Calculations with LDA in GPAW 26.7.0 were carried out for 16 crystals of three elements, and the resulting densities of states near the Fermi level are tabulated below. All structures used here had been relaxed beforehand, with PBEsol. No calculation is needed for the mean atomic mass, which is determined by the formula of each crystal.

| crystal | structure | DOS within 0.2 eV of the Fermi level (states/eV per atom) | mean atomic mass (u) |
|---|---|---|---|
| NiPtRu2 | P3m1 | 1.28 | 113.98 |
| Ta3Nb3Pb2 | R32 | 1.23 | 154.50 |
| Al2CoNi3 | P4mm | 1.04 | 48.16 |
| HfNbO4 | R-3m | 0.96 | 55.90 |
| Nb4Ge3C | P-43m | 0.76 | 75.19 |
| CoSbS3 | P4mm | 0.75 | 55.37 |
| Li6AsP | P4/mmm | 0.44 | 18.44 |
| TiTaSi4 | Amm2 | 0.43 | 56.86 |
| Al4PtRh | P4/mmm | 0.43 | 67.65 |
| Co3PtSi4 | R3 | 0.42 | 60.53 |
| Al4CuRu | P4/mmm | 0.35 | 45.42 |
| Ag3Au3Sn2 | Pmm2 | 0.31 | 143.99 |
| LaAuSb2 | P4/nmm | 0.31 | 144.85 |
| ZrHfC2 | R-3m | 0.15 | 73.43 |
| MoSiGe | I4mm | 0.14 | 65.55 |
| Ga2SbP | P3m1 | 0.06 | 73.05 |

The density of states near the Fermi level and the mean atomic mass appear to vary independently of each other in this set. Of the crystals listed, NiPtRu2 has the highest density of states near the Fermi level (1.28 states/eV per atom), while Ga2SbP has the lowest density of states near the Fermi level (0.06 states/eV per atom). If the crystals that contain niobium are taken separately, 3 in number, their mean density of states near the Fermi level is found to be 0.98 states/eV per atom, compared with 0.47 states/eV per atom for the remainder.